# The density and mean nearest-neighbour distance of crystals of two elements

Calculations with PBE in GPAW give the density and mean nearest-neighbour distance of the 11 crystals of two elements listed below. Mean atomic masses are given by the formula of each crystal and are not results of the calculations.

| crystal | mean atomic mass (u) | density (g/cm³) | mean nearest-neighbour distance (Å) |
|---|---|---|---|
| SnSb (WC type) | 120 | 7.23 | 3.3049 |
| NiRh (P4/mmm) | 81 | 10.66 | 2.5911 |
| TlF (rock salt) | 112 | 8.12 | 2.8378 |
| Nb2O5 (Pbam) | 38 | 3.58 | 1.8427 |
| Zr2Ag (Cmmm) | 97 | 7.70 | 3.0258 |
| GaP (wurtzite) | 50 | 3.93 | 2.3980 |
| ScHf3 (P6_3/mmc) | 145 | 10.60 | 3.1373 |
| BaSi2 (R-3m) | 64 | 3.86 | 2.8002 |
| SiO2 (C2/c) | 20 | 2.14 | 1.6306 |
| AlCu (R-3m) | 45 | 5.41 | 2.6178 |
| TiH2 (I4/mmm) | 17 | 3.85 | 1.9146 |

The highest density belongs to NiRh (10.66 g/cm³), the lowest density to SiO2 (2.14 g/cm³). In general, the mean atomic mass is higher where the density is higher, though not in every case. NiRh and SnSb go against the tendency. With 10.66 g/cm³ against 7.23 g/cm³, the density of NiRh is higher, while its mean atomic mass, 81 u, is lower than that of SnSb, 120 u. SnSb is less dense than NiRh although its atoms are heavier. The reason is volume: each atom of SnSb takes up 27.600 Å³, against 12.585 Å³ for NiRh. Density is mean atomic mass over volume per atom, so the extra room outweighs the extra mass. For NiRh and ScHf3, the densities almost match at 10.66 g/cm³ and 10.60 g/cm³, yet the mean atomic masses are clearly apart, 81 u against 145 u.